Density, mean nearest-neighbour distance and formation energy in crystals that contain molybdenum

Here are 10 crystals that contain molybdenum, each with its density, mean nearest-neighbour distance and formation energy. None of these numbers is measured. They come from r2SCAN calculations that I ran in VASP 6.6.1.

```json
[
  {"crystal": "Nb3AlAgMo3", "structure": "Pmm2", "density (g/cm³)": 8.8, "mean nearest-neighbour distance (Å)": 2.5585, "formation energy (eV/atom)": 0.0370},
  {"crystal": "Pd3W2MoSi3", "structure": "I4mm", "density (g/cm³)": 11.1, "mean nearest-neighbour distance (Å)": 2.6286, "formation energy (eV/atom)": 0.0126},
  {"crystal": "RhIrMo6", "structure": "Pm-3", "density (g/cm³)": 11.8, "mean nearest-neighbour distance (Å)": 2.5561, "formation energy (eV/atom)": -0.0430},
  {"crystal": "VMoGe4", "structure": "Cmmm", "density (g/cm³)": 8.2, "mean nearest-neighbour distance (Å)": 2.6551, "formation energy (eV/atom)": -0.0934},
  {"crystal": "W4Mo3N7", "structure": "P-6m2", "density (g/cm³)": 13.0, "mean nearest-neighbour distance (Å)": 2.1714, "formation energy (eV/atom)": -0.3012},
  {"crystal": "ZrMoSi4", "structure": "Cmme", "density (g/cm³)": 5.5, "mean nearest-neighbour distance (Å)": 2.5934, "formation energy (eV/atom)": -0.3424},
  {"crystal": "Ta4MoC5", "structure": "R-3m", "density (g/cm³)": 13.3, "mean nearest-neighbour distance (Å)": 2.2196, "formation energy (eV/atom)": -0.5541},
  {"crystal": "Zr2TiMoN2", "structure": "Amm2", "density (g/cm³)": 7.0, "mean nearest-neighbour distance (Å)": 2.1171, "formation energy (eV/atom)": -1.1827},
  {"crystal": "Zr4MoN5", "structure": "Immm", "density (g/cm³)": 7.5, "mean nearest-neighbour distance (Å)": 2.2506, "formation energy (eV/atom)": -1.6378},
  {"crystal": "WMoO6", "structure": "P4cc", "density (g/cm³)": 5.7, "mean nearest-neighbour distance (Å)": 1.8122, "formation energy (eV/atom)": -2.1998}
]
```

The largest mean nearest-neighbour distance in the table belongs to VMoGe4, at 2.6551 Å, and the smallest to WMoO6, at 1.8122 Å. I see a general tendency for the mean nearest-neighbour distance to be larger when the formation energy is higher. It is a tendency, not a law. The rule does not hold for Nb3AlAgMo3 compared with VMoGe4. Its formation energy is higher (0.0370 eV/atom versus −0.0934 eV/atom), but its mean nearest-neighbour distance is smaller (2.5585 Å versus 2.6551 Å).